# Calculated birefringence, static permittivity and elastic constant C12 of crystals that contain oxygen

The table lists the birefringence, static permittivity and elastic constant C12 of 6 crystals that contain oxygen, all calculated with PBEsol in the unnamed code.

```
crystal	structure	birefringence, extraordinary less ordinary index	static relative permittivity	C12 (GPa)
ThGeO4	I4_1/amd	0.0832	14.3	61.5
Sr2ZrPdO6	Fm-3m	0.0000	33.0	78.7
Ca2MgO3	P-3m1	-0.0033	14.8	79.0
CaPbO3	R-3	-0.1928	13.2	108.8
Al3InO6	R-3	-0.1108	10.5	134.8
Lu2CdSiO6	R-3	-0.1101	15.1	151.1
```

Crystals with a higher birefringence mostly have a lower elastic constant C12. The tendency does not hold for Lu2CdSiO6 and CaPbO3. The birefringence of Lu2CdSiO6 is higher (-0.1101 against -0.1928), but its elastic constant C12 is higher (151.1 GPa against 108.8 GPa). The highest elastic constant C12 belongs to Lu2CdSiO6 (151.1 GPa), the lowest elastic constant C12 to ThGeO4 (61.5 GPa).